Each row is one of 11 crystals of space group P4/mmm that contain antimony. The columns give the maximum zone-centre phonon frequency without LO shift, elastic constant C13 and elastic constant C33. These were calculated in UPET with PET-OMat-S.

| crystal | max. phonon at Γ, no LO shift (cm⁻¹) | C13 (GPa) | C33 (GPa) |
|---|---|---|---|
| Al2SbAs | 262 | 23.04 | 134.25 |
| Li2InSb | 279 | 22.24 | 53.93 |
| InPd2Sb | 136 | 97.24 | 114.75 |
| GaInSb2 | 146 | 18.14 | 110.84 |
| La6AlSb | 166 | 32.69 | 64.10 |
| BaPd2Sb2 | 174 | 37.88 | 74.03 |
| InCu2Sb | 133 | 64.60 | 84.48 |
| Mg4PbSb2P2 | 356 | 26.27 | 50.25 |
| FePd6Sb | 202 | 124.42 | 192.59 |
| BaRu2Sb2S | 267 | 42.17 | 74.71 |
| Ba2VSbO6 | 580 | 73.02 | 217.22 |

Knowing the elastic constant C13 does not help to predict the maximum zone-centre phonon frequency without LO shift in this set. Mean maximum zone-centre phonon frequency without LO shift of the 3 crystals that contain barium: 340 cm⁻¹. Mean maximum zone-centre phonon frequency without LO shift of the others: 210 cm⁻¹. The maximum zone-centre phonon frequency without LO shift ranges from 133 cm⁻¹ for InCu2Sb to 580 cm⁻¹ for Ba2VSbO6.